Calculated values of formation energy, volume per atom and lattice parameter c for crystals of space group P4/mbm that contain carbon

For 12 crystals of space group P4/mbm that contain carbon, the formation energy, volume per atom and lattice parameter c were calculated with PBE using VASP 6.6.1. The results are tabulated below.

| crystal | formation energy (eV/atom) | volume per atom (Å³) | c (Å) |
|---|---|---|---|
| Tm2VIr5C2 | -0.201 | 14.17 | 3.29 |
| Tm2MnC2 | -0.002 | 13.83 | 3.48 |
| Sc3CoRh4C2 | -0.442 | 13.35 | 3.08 |
| Ho2Fe5SiC2 | -0.112 | 11.48 | 2.89 |
| TiMn2Ir5C2 | 0.179 | 13.24 | 2.96 |
| Mg2NiIr5C2 | 0.067 | 12.73 | 2.86 |
| Zr2BeCo5C2 | -0.193 | 10.85 | 3.00 |
| VCd2Ni5C2 | 0.288 | 11.80 | 2.71 |
| Mg2VIr5C2 | 0.017 | 13.14 | 2.93 |
| Mg2FeIr5C2 | 0.059 | 12.95 | 2.87 |
| Mg2Fe5GeC2 | 0.029 | 10.72 | 2.71 |
| Nb2MnRu5C2 | -0.040 | 12.84 | 2.90 |

A larger lattice parameter c tended to go with a larger volume per atom. An exception appeared between Zr2BeCo5C2 and Mg2FeIr5C2. The lattice parameter c was 3.00 Å for Zr2BeCo5C2 and 2.87 Å for Mg2FeIr5C2, but the volume per atom was 10.85 Å³ and 12.95 Å³, so the volume per atom of Zr2BeCo5C2 was smaller. For the 3 entries that contain iron, the mean lattice parameter c came to 2.82 Å. For the others it came to 3.02 Å.

Calculations of this kind left open whether all these crystals can be made. Several of them are known only as computed structures.